Calculated band gap, volume per atom and density of crystals that contain aluminium

We calculate the band gap, volume per atom and density of 8 crystals that contain aluminium. We use PBE+D3(BJ) and run the calculations in GPAW. The table below shows the results. The mean atomic mass is not a calculated result. It follows from the formula alone. With PBE+D3(BJ), band gaps usually come out smaller than measured values.

| crystal | structure | mean atomic mass (u) | band gap (eV) | volume per atom (Å³) | density (g/cm³) |
|---|---|---|---|---|---|
| AlBiO3 | cubic perovskite | 57 | 1.59 | 10.73 | 8.790 |
| GaAlN2 | P-4m2 | 31 | 2.69 | 11.22 | 4.614 |
| AlGa2N3 | Cmc2_1 | 35 | 2.53 | 11.44 | 5.041 |
| AlBN2 | P-3m1 | 16 | 2.05 | 12.19 | 2.240 |
| Al2PN | Amm2 | 25 | 0.00 | 14.17 | 2.899 |
| AlB3P4 | Imm2 | 23 | 0.56 | 16.96 | 2.243 |
| AlInSbAs | Pmm2 | 85 | 0.26 | 28.39 | 4.949 |
| GaAlSb2 | P3m1 | 85 | 0.25 | 28.90 | 4.887 |

The table shows a trend. The volume per atom is usually smaller in crystals whose band gap is larger. An exception is AlGa2N3 against AlBiO3. Its band gap is larger (2.53 eV against 1.59 eV), yet its volume per atom is larger (11.44 Å³ against 10.73 Å³).

AlInSbAs and Al2PN also break the trend. AlInSbAs has the larger band gap, 0.26 eV against 0.00 eV. Yet its volume per atom is larger than that of Al2PN, 28.39 Å³ against 14.17 Å³. At the top of the band gap scale stands GaAlN2, with 2.69 eV. At the bottom stands Al2PN, with 0.00 eV.